Table of net spin moment per atom, formation energy and volume per atom for crystals of space group I4_1md

Please find below the net spin moment per atom, formation energy and volume per atom of 10 crystals of space group I4_1md, which I calculated with PBE in VASP. Unlike the other columns, the mean atomic mass is taken from the formula rather than from the calculations.

| crystal | net moment per atom (μB) | formation energy (eV/atom) | volume per atom (Å³) | mean atomic mass (u) |
|---|---|---|---|---|
| CaNiSb | 0.0 | -0.639 | 23.0 | 73.5 |
| TiNbO4 | 0.1 | -2.808 | 11.4 | 34.1 |
| CaCrP | 0.0 | -0.421 | 20.5 | 41.0 |
| NdAlGe | 1.2 | -0.649 | 22.9 | 81.3 |
| ScMnP | 0.0 | -0.721 | 16.1 | 43.6 |
| CaNiAs | 0.0 | -0.821 | 19.4 | 57.9 |
| SmAlGe | 1.9 | -0.584 | 23.0 | 83.3 |
| HfVO4 | 0.2 | -2.891 | 11.4 | 48.9 |
| VCrO4 | 0.5 | -2.168 | 9.9 | 27.8 |
| NbCrO4 | 0.5 | -2.400 | 11.1 | 34.8 |

The volume per atom and the mean atomic mass tend to rise together: crystals with a larger volume per atom mostly show a higher mean atomic mass. For CaCrP and HfVO4 the tendency is reversed. The volume per atom is 20.5 Å³ for CaCrP and 11.4 Å³ for HfVO4, while the mean atomic mass is 41.0 u and 48.9 u, so that the mean atomic mass of CaCrP is lower despite its larger volume per atom.

The densities here are likely to be slightly too low, since PBE usually gives volumes somewhat larger than measured.